Given: the formation energy and elastic constant C13 of 16 crystals that contain cobalt, as calculated with PET-OMat-S in UPET.

| crystal | formation energy (eV/atom) | C13 (GPa) |
|---|---|---|
| TiCoCuPd (P4mm) | -0.32 | 126 |
| FeCo8Ni (P3m1) | 0.01 | 50 |
| CoRu4 (R-3m) | 0.16 | 115 |
| CoRu6Mo3 (P3m1) | 0.11 | 151 |
| Co2Ni2CuPd (P3m1) | 0.08 | 98 |
| Fe4CoNi3 (P4mm) | 0.00 | 130 |
| CaMnCoP2 (I-4m2) | -0.87 | 37 |
| Al4CoCu2Ir (P4mm) | -0.49 | 124 |
| Al6Co2Ni (P-3m1) | -0.35 | 85 |
| MnFe3Co10 (P3m1) | 0.04 | 8 |
| Fe5Co4Ni (P4/mmm) | -0.03 | 156 |
| ScTaMnCo (P4mm) | -0.23 | 82 |
| Ta8Co (I4/mmm) | -0.03 | 160 |
| Ti4Al3CoCu8 (P4/mmm) | -0.13 | 123 |
| Co3Cu (R-3m) | 0.07 | 91 |
| TiFeCoPt (P4mm) | -0.37 | 136 |

Here the formation energy does not follow the elastic constant C13 in any clear pattern.